## Computed distance to the site's neighbours and change in volume per atom across point defects in crystals that contain silicon

Calculated with PET-OMat-S in UPET, the distance to the site's neighbours and change in volume per atom of 13 point defects in crystals that contain silicon are collected in the table below.

| crystal | crystal structure | defect | mean distance to neighbours (Å) | change in volume (%) |
|---|---|---|---|---|
| Al2CoNi4Si3 | Amm2 | 25% Ag | 3.0932 | 14.2 |
| WSi2 | I4/mmm | Au-doped, cell of 27 atoms | 2.6883 | 1.9 |
| ZrHfTi2Si4 | Pm | 12.5% As | 2.6868 | 0.8 |
| Si3Ge10Sn3 | Imm2 | As-doped, cell of 32 atoms | 2.5697 | -1.1 |
| Pd2Si | P-62m | 11.1% Al | 2.5380 | 0.6 |
| CoPtSi2 | Pmc2_1 | Fe-doped, cell of 32 atoms | 2.5279 | 0.0 |
| BeSiAs2 | I-42d | Se-doped, cell of 32 atoms | 2.3977 | 0.3 |
| Si9Ge7 | Pm | P-doped, cell of 32 atoms | 2.3966 | -0.3 |
| HfTi2Si3C6 | P31m | 5.56% B | 2.0775 | 0.7 |
| Ti2Si3C5 | R3m | 6.67% N | 1.9527 | -0.7 |
| Si3Ge3N8 | P-6 | 6.25% O | 1.9290 | 0.5 |
| SiO2 | P4_2/mnm | C-doped, cell of 48 atoms | 1.9122 | 1.6 |
| Si5GeN8 | Pm | 12.5% C | 1.8229 | 2.6 |

The largest change in volume per atom in the table belongs to Al2CoNi4Si3 with 25% Ag (14.2 %), the smallest to As-doped Si3Ge10Sn3 (-1.1 %). There is no evident trend linking distance to the site's neighbours to change in volume per atom in the data below.